This table collects calculated change in volume per atom and distance to the site's neighbours for 10 point defects in crystals that contain phosphorus, obtained with PBEsol as implemented in VASP 6.6.1.

```
crystal     crystal structure                                                              defect  change in volume (%)  mean distance to neighbours (Å)
Au2P3                    C2/m                                                            16.7% Te                 9.244                             2.75
GaInAsP                    Cm                                                              25% Pb                 5.334                             2.73
RuP2                     Pnnm                                                            12.5% Ge                 2.284                             2.43
Ga2SbP                    R3m                                                              25% Cd                 2.143                             2.71
Al2Ga2AsP3                 Pm                     25% Pb, +3.6% biaxial strain in the (100) plane                 1.453                             2.66
Al2GaAsP2                P3m1                                          Hg-doped, cell of 24 atoms                 1.328                             2.56
AlGaPN                   P3m1  Sn-doped, +2% biaxial strain in the (0001) plane, cell of 36 atoms                 1.172                             2.13
Nb4AsP3                  Pmm2                     6.25% Zr, −2% biaxial strain in the (001) plane                 0.856                             2.59
AlGa2P3                  Imm2                                                             6.67% S                -0.218                             2.44
AlIn2P3                 I-4m2                                          Ga-doped, cell of 30 atoms                -1.524                             2.37
```

At 2.75 Å, the distance to the site's neighbours of Au2P3 with 16.7% Te is the largest in the table, while Sn-doped AlGaPN has the smallest, 2.13 Å. There is a tendency for the change in volume per atom to be larger where the distance to the site's neighbours is larger. One case against the tendency: Nb4AsP3 with 6.25% Zr, with a larger distance to the site's neighbours than RuP2 with 12.5% Ge (2.59 Å against 2.43 Å), has a change in volume per atom of 0.856 %, which is smaller than the 2.284 % of RuP2 with 12.5% Ge.